## Minimum direct gaps in a set of crystals that contain arsenic

Here we have calculated the minimum direct gaps for 7 crystals that contain arsenic, using rev-vdW-DF2 as the method and VASP as the program, and collected the results in a table. The structures used here were not relaxed with the same method but had been relaxed beforehand with r2SCAN. The mean atomic mass is listed only for comparison, since it can be found from the formula without any calculation. We should add that calculations alone do not show whether all of these crystals can be made. Several of them are so far purely theoretical.

```
crystal,minimum direct gap (eV),mean atomic mass (u)
CaVAsO6 (Cm),2.2,29.1
MgGeAs2 (I-42d),0.7,61.7
Al3In2As2P3 (R3m),1.0,55.3
BaCd2AsP (P4mm),0.4,93.6
Al2CuAsSe2 (I-4m2),0.7,58.4
AlGa2As3 (P3m1),0.7,65.2
Ga3AlAs4 (P3m1),0.5,67.0
```

The mean atomic mass and the minimum direct gap generally move in opposite directions here: where the mean atomic mass is higher, the minimum direct gap is usually smaller. If we sort the table by minimum direct gap, CaVAsO6 comes out on top with 2.2 eV, and BaCd2AsP sits at the bottom with 0.4 eV.